Density, elastic constant C44 and bulk modulus of crystals of three elements

The table below lists the density, elastic constant C44 and bulk modulus of 10 crystals of three elements, which I calculated with optB88-vdW in VASP 6.6.1.

```
crystal         structure  density (g/cm³)  C44 (GPa)  bulk modulus (GPa)
Ba3PbO              Pm-3m            6.316         28               39.00
Sr3PbO              Pm-3m            5.870         39               46.19
Pb3SeS2             P-3m1            7.637         47               55.45
LiInAg2           Heusler            7.714         35               62.81
LiAlAg2           Heusler            6.551         53               74.68
CuPd2Sn            P4/mmm           10.378         51              140.39
SnPbO3   cubic perovskite            8.985         79              157.14
NbAlRu2           Heusler            9.048        108              231.88
TaAlRu2           Heusler           11.528        123              243.16
B4PN3               P-43m            3.260        295              277.63
```

The bulk modulus ranged from 39.00 GPa for Ba3PbO up to 277.63 GPa for B4PN3. There was a general tendency for a higher elastic constant C44 to go with a higher bulk modulus. One exception was Sr3PbO: its elastic constant C44 was higher than that of LiInAg2 (39 GPa against 35 GPa), yet its bulk modulus was lower (46.19 GPa against 62.81 GPa).